The table below gives the elastic constant C44 and Debye temperature of 20 crystals of three elements, all calculated with PBEsol in the unnamed plane-wave code.

| crystal | C44 (GPa) | elastic Debye temperature (K) |
|---|---|---|
| Pb5Br8Cl2 (P4/n) | 12.1 | 153.99 |
| Cd2TeSe (R-3m) | 31.9 | 213.46 |
| Sn2TeSe (R-3m) | 50.5 | 237.24 |
| BaReF6 (R-3m) | 19.4 | 258.84 |
| HfTaC (R3m) | 23.9 | 275.05 |
| LaMg2Ge2 (P-3m1) | 30.9 | 280.17 |
| TiTaW2 (Heusler) | 72.6 | 282.63 |
| SrZrO2 (R3m) | 30.2 | 341.96 |
| NaZnP (P4/nmm) | 26.3 | 352.88 |
| HfIrSi (P-62m) | 113.4 | 384.15 |
| TaW2Mo3 (P4/mmm) | 113.5 | 399.95 |
| ZrHfN2 (R3m) | 77.5 | 427.63 |
| Ta3NbN2 (P3m1) | 124.6 | 428.14 |
| Mg2Pd3O8 (P6_3mc) | 42.3 | 455.21 |
| TiWN (P3m1) | 126.5 | 512.99 |
| V2CrFe (Heusler) | 84.4 | 580.93 |
| Al2FeRh (Heusler) | 130.2 | 581.68 |
| MnCo2Si (Heusler) | 159.9 | 592.20 |
| ScTiN2 (R-3m) | 200.0 | 945.38 |
| Ti4C3N (Pm-3m) | 195.1 | 978.08 |

- At one end of the range stands ScTiN2, with an elastic constant C44 of 200.0 GPa. At the other stands Pb5Br8Cl2, with 12.1 GPa.
- On the whole, the Debye temperature is higher where the elastic constant C44 is higher.
- The tendency does not hold for Sn2TeSe and NaZnP. With an elastic constant C44 of 50.5 GPa, Sn2TeSe exceeds NaZnP (26.3 GPa), while its Debye temperature of 237.24 K is lower than the 352.88 K of NaZnP.
- A mean elastic constant C44 of 144.7 GPa is found for the 5 crystals that contain nitrogen, and one of 62.8 GPa for the remainder.